**Formation energy, lattice parameter a and band gap on the k-point mesh for a set of crystals of space group P-6c2**

The table below lists the formation energy, lattice parameter a and band gap on the k-point mesh of 13 crystals of space group P-6c2, calculated with PBE+U in VASP. Gaps under 0.1 eV are given as zero. The mean atomic mass in the table is not a result of the calculations. It follows directly from the formula.

| crystal | formation energy (eV/atom) | mean atomic mass (u) | a (Å) | gap on the k-point mesh (eV) |
|---|---|---|---|---|
| KMnBe3F9 | -3.411 | 21 | 6.76 | 5.0 |
| NaBe3FeF9 | -3.287 | 20 | 6.50 | 4.3 |
| EuSi4O9 | -3.262 | 29 | 6.46 | 2.6 |
| SrMnSi3O9 | -2.992 | 26 | 6.53 | 2.1 |
| KVSi3O9 | -2.908 | 23 | 6.75 | 1.7 |
| CsVSi3O9 | -2.901 | 29 | 6.91 | 1.6 |
| RbCoP3O9 | -2.513 | 27 | 6.81 | 3.4 |
| BaVGe3O9 | -2.418 | 39 | 6.88 | 1.8 |
| RbVGe3O9 | -2.164 | 36 | 7.05 | 1.8 |
| RbMnHg3F9 | -2.129 | 65 | 7.05 | 0.8 |
| CsMn3MoO9 | -1.768 | 38 | 7.51 | 0.0 |
| KNiAs3O9 | -1.702 | 33 | 7.02 | 2.5 |
| Gd5Pb3C | -0.508 | 158 | 9.30 | 0.0 |

Gd5Pb3C has the largest lattice parameter a in the table, 9.30 Å, and EuSi4O9 the smallest, 6.46 Å. Looking down the columns, the crystals with the higher formation energy usually also have the larger lattice parameter a. This does not hold for EuSi4O9 and KMnBe3F9. Although EuSi4O9 has a higher formation energy, -3.262 eV/atom against -3.411 eV/atom, its lattice parameter a of 6.46 Å is smaller than the 6.76 Å of KMnBe3F9.